We calculated the defect formation energy and maximum shift of a host atom of 12 point defects in crystals that contain lead with MACE-MPA-0. The calculations were run in MACE. The results are in the table.

\begin{tabular}{lrrrr}
\hline
crystal & crystal structure & defect & defect formation energy (eV) & max. shift of a host atom (Å) \\
\hline
SiGe4SnPb2 & Amm2 & Pb-on-Si antisite, cell of 32 atoms & 0.093 & 0.3 \\
SnPbTeSe2 & – & Se-on-Te antisite, sheet, cell of 35 atoms & -0.253 & 0.1 \\
Si2Pb3C & I-4m2 & Pb vacancy (next to 4 Si), cell of 29 atoms & 0.483 & 1.2 \\
Pb4Se3S & P4/mmm & Se-on-Pb antisite (next to 4 S and 2 Se), cell of 32 atoms & 2.682 & 0.4 \\
TiSnPb2O6 & I4mm & O vacancy (site 2 of 3), cell of 29 atoms & 3.156 & 0.7 \\
Pb5Se3S2 & C2/m & Pb-on-Se antisite (site 1 of 2), cell of 30 atoms & 2.459 & 0.1 \\
PbSe & rock salt & Se-on-Pb antisite, cell of 32 atoms & 3.838 & 0.2 \\
BaPbO3 & Imma & H interstitial, cell of 31 atoms & -1.226 & 0.6 \\
Ba2TiPbO6 & P4mm & Ti vacancy, cell of 39 atoms & 13.879 & 0.3 \\
BaTi2PbO6 & Imm2 & O vacancy (site 3 of 3), cell of 29 atoms & 4.956 & 0.1 \\
Ir2Pb2O7 & Fd-3m & Ir interstitial, cell of 45 atoms & 4.015 & 0.9 \\
Si5PbC6 & P3m1 & Si-on-C antisite (site 1 of 6), cell of 36 atoms & 3.518 & 0.3 \\
\hline
\end{tabular}

The maximum shift of a host atom does not tell us much about the defect formation energy in this table. There is no clear pattern.

All defects here are neutral. The energies assume that atoms are exchanged with the pure elements.